The table below lists the volume per atom, basal-plane Drude plasma energy and basal-plane product of resistivity and mean free path of 6 crystals of the WC type, all calculated with LDA in VASP.

```
crystal	volume per atom (Å³)	basal-plane Drude plasma energy (eV)	basal-plane product of resistivity and mean free path (×10⁻¹⁶ Ω m²)
TaP	15.3	1.96	56.3
NbAs	17.0	1.71	62.1
NbP	15.5	2.09	41.9
WP	14.1	5.68	11.8
MoP	14.0	5.31	12.4
WC	10.2	3.50	22.2
```

On the whole, volume per atom and basal-plane product of resistivity and mean free path rise together here. Where the volume per atom is larger, the basal-plane product of resistivity and mean free path is usually larger as well. Compare WP with WC. Although WP has the larger volume per atom, 14.1 Å³ against 10.2 Å³, its basal-plane product of resistivity and mean free path of 11.8 ×10⁻¹⁶ Ω m² is smaller than that of WC, 22.2 ×10⁻¹⁶ Ω m². Of all the entries, WC has the smallest volume per atom (10.2 Å³), while NbAs has the largest (17.0 Å³).